# Comparing net spin moments per atom in crystals that contain cerium

We calculated the net spin moments per atom of 10 crystals that contain cerium with PBE, using FLEUR. The results are shown in the table below. These calculations did not relax the structures themselves. The structures had already been relaxed with PBEsol. The column with the mean atomic mass is different from the others, because it depends only on the formula and not on any calculation.

```json
[
  {"crystal": "CePtSn", "structure": "Pnma", "mean atomic mass (u)": 151.30, "net moment per atom (μB)": 0.151},
  {"crystal": "CeGa2Ir2", "structure": "I4/mmm", "mean atomic mass (u)": 132.80, "net moment per atom (μB)": 0.137},
  {"crystal": "LaCeCu2Sn2", "structure": "P-3m1", "mean atomic mass (u)": 107.26, "net moment per atom (μB)": 0.139},
  {"crystal": "Ce2BiO2", "structure": "I4/mmm", "mean atomic mass (u)": 104.24, "net moment per atom (μB)": 0.224},
  {"crystal": "Ba2CeMoS6", "structure": "P4/mmm", "mean atomic mass (u)": 70.31, "net moment per atom (μB)": 0.143},
  {"crystal": "LaCeH4", "structure": "R-3m", "mean atomic mass (u)": 47.18, "net moment per atom (μB)": 0.147},
  {"crystal": "CeLu2H9", "structure": "P-3m1", "mean atomic mass (u)": 41.59, "net moment per atom (μB)": 0.085},
  {"crystal": "LaCeH6", "structure": "R-3m", "mean atomic mass (u)": 35.63, "net moment per atom (μB)": 0.127},
  {"crystal": "La2CeH9", "structure": "P-3m1", "mean atomic mass (u)": 35.58, "net moment per atom (μB)": 0.085},
  {"crystal": "CeB6", "structure": "Pm-3m", "mean atomic mass (u)": 29.28, "net moment per atom (μB)": 0.092}
]
```

There is a tendency in the table: where the mean atomic mass is higher, the net spin moment per atom is usually larger as well. It is a tendency, not a strict law, so some crystals may not follow it. One exception is given by CeGa2Ir2 and LaCeH4, with values of mean atomic mass of 132.80 u and 47.18 u and values of net spin moment per atom of 0.137 μB and 0.147 μB. Here the crystal with the higher mean atomic mass, CeGa2Ir2, has the smaller net spin moment per atom. The 4 crystals that contain hydrogen have a mean net spin moment per atom of 0.111 μB, while the rest have a mean of 0.148 μB.